# Comparing shear modulus, bulk modulus and formation energy across crystals of space group Pmn2_1

The table below lists the shear modulus, bulk modulus and formation energy of 6 crystals of space group Pmn2_1, and every value in it was calculated with PET-OMat-S in UPET 0.3.1.

<table>
<tr><th>crystal</th><th>shear modulus (GPa)</th><th>bulk modulus (GPa)</th><th>formation energy (eV/atom)</th></tr>
<tr><td>Al2PN</td><td>61.6</td><td>110.47</td><td>-0.782</td></tr>
<tr><td>TaNbAsP</td><td>101.1</td><td>181.43</td><td>-0.767</td></tr>
<tr><td>AlNiPtAs</td><td>32.7</td><td>131.15</td><td>-0.480</td></tr>
<tr><td>NiPdGe</td><td>23.3</td><td>124.62</td><td>-0.356</td></tr>
<tr><td>NiMoSi2</td><td>76.4</td><td>190.14</td><td>-0.301</td></tr>
<tr><td>Co2NiCuPt2</td><td>82.7</td><td>187.82</td><td>-0.060</td></tr>
</table>

If we sort the table by formation energy, Co2NiCuPt2 comes out on top with -0.060 eV/atom, and Al2PN sits at the bottom with -0.782 eV/atom. There is a clear trend between the formation energy and the bulk modulus. On the whole, the crystals with a higher formation energy also show a higher bulk modulus.

The comparison of NiPdGe with TaNbAsP goes against the trend. Although NiPdGe has the higher formation energy of the two, -0.356 eV/atom rather than -0.767 eV/atom, its bulk modulus is lower: 124.62 GPa against 181.43 GPa. The formation energy of Al2PN (-0.782 eV/atom) is almost equal to that of TaNbAsP (-0.767 eV/atom), and yet their values of bulk modulus are clearly apart: 110.47 GPa for Al2PN and 181.43 GPa for TaNbAsP.